In this example we consider 11 point defects in crystals that contain silicon. For each of them the distance to the site's neighbours and change in volume per atom were calculated at the PBE level using Quantum ESPRESSO 7.5, and the results are collected in the following table.

```
crystal	crystal structure	defect	mean distance to neighbours (Å)	change in volume (%)
HfTiMo2Si4	Pmm2	12.5% Ge	2.88	0.89
RhSi	P2_13	Sb-doped, cell of 32 atoms	2.64	2.37
TaSiC2	P-4m2	P-doped, cell of 32 atoms	2.41	2.68
Si2GeN4	P1	In-doped, cell of 28 atoms	2.05	3.11
Si4GeC5	I-4m2	Sb-doped, cell of 50 atoms	2.09	1.11
Si2GeO6	C2	12.5% Al	1.75	2.17
SiC	R3m	14.3% B	2.02	2.90
TiTaW2Si4	Pmm2	25% Zn	2.83	0.72
ZrTiSi4	F222	25% Hf	2.76	-0.38
Ti4Si7Ge	C2	4.76% Ga	2.72	0.80
Mo3Si	Pm-3n	Zn-doped, cell of 32 atoms	2.76	0.26
```

Of the crystals in the table, In-doped Si2GeN4 has the largest change in volume per atom, 3.11 %, and ZrTiSi4 with 25% Hf has the smallest, -0.38 %. In most cases, a crystal whose distance to the site's neighbours is larger has a change in volume per atom that is smaller.

The tendency does not hold for every pair. Compare HfTiMo2Si4 with 12.5% Ge and ZrTiSi4 with 25% Hf: HfTiMo2Si4 with 12.5% Ge has the larger distance to the site's neighbours (2.88 Å against 2.76 Å), while its change in volume per atom is larger (0.89 % against -0.38 %). Compare In-doped Si2GeN4 with Sb-doped Si4GeC5. With a distance to the site's neighbours of 2.05 Å and 2.09 Å respectively, they are very close in this respect, whereas the change in volume per atom is 3.11 % for In-doped Si2GeN4 and 1.11 % for Sb-doped Si4GeC5.